Computed values for point defects in crystals that contain ruthenium: distance to the site's neighbours and change in volume per atom

This table collects the calculated distance to the site's neighbours and change in volume per atom of 9 point defects in crystals that contain ruthenium. All values come from r2SCAN+SOC calculations carried out in the unnamed plane-wave code.

| crystal | crystal structure | defect | mean distance to neighbours (Å) | change in volume (%) |
|---|---|---|---|---|
| RuSi | CsCl type | Sb-doped, cell of 32 atoms | 2.61 | 2.52 |
| Ru | hcp | 6.25% Ag | 2.73 | 1.48 |
| AlRu | CsCl type | 6.25% Sb | 2.61 | 1.47 |
| NbAlRu2 | Heusler | Sn-doped, cell of 32 atoms | 2.72 | 1.10 |
| Ti4AlRu5 | P4/mmm | 5% Hf | 2.86 | 0.71 |
| Al6Ni3PtRu2 | P4/mmm | 8.33% Ge | 2.75 | 0.51 |
| VRu | CsCl type | Ti-doped, cell of 32 atoms | 2.59 | 0.49 |
| TiNbAl2Ru4 | R-3m | Mo-doped, cell of 32 atoms | 2.61 | -0.45 |
| Ru3Mo | P6_3/mmc | 25% V | 2.68 | -0.92 |

Judged from this table, change in volume per atom and distance to the site's neighbours are not related in any obvious manner. The distance to the site's neighbours ranges from 2.59 Å for Ti-doped VRu to 2.86 Å for Ti4AlRu5 with 5% Hf.